Here we present formation energy, band gap and volume per atom for 17 crystals of space group Cm, all calculated with optB88-vdW in SIESTA.

```json
[
  {"crystal": "GeBiSbTe4", "formation energy (eV/atom)": -0.168, "band gap (eV)": 0.30, "volume per atom (Å³)": 33.064},
  {"crystal": "Hg6Se5S", "formation energy (eV/atom)": -0.263, "band gap (eV)": 0.00, "volume per atom (Å³)": 30.508},
  {"crystal": "Cd6Se5S", "formation energy (eV/atom)": -0.652, "band gap (eV)": 0.54, "volume per atom (Å³)": 29.316},
  {"crystal": "Rb2KNaS6", "formation energy (eV/atom)": -1.097, "band gap (eV)": 1.18, "volume per atom (Å³)": 27.193},
  {"crystal": "Ge7SnSe8", "formation energy (eV/atom)": -0.329, "band gap (eV)": 0.94, "volume per atom (Å³)": 26.182},
  {"crystal": "Zn6Se5S", "formation energy (eV/atom)": -0.710, "band gap (eV)": 1.24, "volume per atom (Å³)": 23.425},
  {"crystal": "Ga3InAsP3", "formation energy (eV/atom)": -0.342, "band gap (eV)": 0.58, "volume per atom (Å³)": 23.337},
  {"crystal": "Mg6SbAs3", "formation energy (eV/atom)": -0.617, "band gap (eV)": 0.68, "volume per atom (Å³)": 23.093},
  {"crystal": "Si3Ge4SnPbC", "formation energy (eV/atom)": 0.323, "band gap (eV)": 0.00, "volume per atom (Å³)": 22.837},
  {"crystal": "Ga6AsP5", "formation energy (eV/atom)": -0.402, "band gap (eV)": 1.12, "volume per atom (Å³)": 21.759},
  {"crystal": "Mg2ZrGeN4", "formation energy (eV/atom)": -0.824, "band gap (eV)": 0.16, "volume per atom (Å³)": 15.738},
  {"crystal": "ZrPt2GeN4", "formation energy (eV/atom)": 0.096, "band gap (eV)": 0.00, "volume per atom (Å³)": 13.894},
  {"crystal": "LaScTa2O8", "formation energy (eV/atom)": -3.584, "band gap (eV)": 3.20, "volume per atom (Å³)": 13.403},
  {"crystal": "CoNiPd2", "formation energy (eV/atom)": 0.060, "band gap (eV)": 0.00, "volume per atom (Å³)": 13.233},
  {"crystal": "MgZnO2", "formation energy (eV/atom)": -2.452, "band gap (eV)": 2.14, "volume per atom (Å³)": 12.265},
  {"crystal": "CoNiCu2", "formation energy (eV/atom)": 0.095, "band gap (eV)": 0.00, "volume per atom (Å³)": 11.256},
  {"crystal": "NaLiSi4N6", "formation energy (eV/atom)": -1.348, "band gap (eV)": 4.58, "volume per atom (Å³)": 10.476}
]
```

The formation energy and the band gap broadly move in opposite directions: where the formation energy is higher, the band gap is mostly smaller. An exception appears for Ge7SnSe8 and Mg2ZrGeN4, where Ge7SnSe8 has the higher formation energy (-0.329 eV/atom against -0.824 eV/atom) but a larger band gap (0.94 eV against 0.16 eV). The series Zn6Se5S -0.710 eV/atom, Cd6Se5S -0.652 eV/atom, Hg6Se5S -0.263 eV/atom shows a formation energy that increases at every step down the group. In this set, the formation energy spans -3.584 eV/atom (LaScTa2O8) to 0.323 eV/atom (Si3Ge4SnPbC).

Not all of these crystals are known to be makeable, since calculations of this kind cannot show that, and some exist only on paper.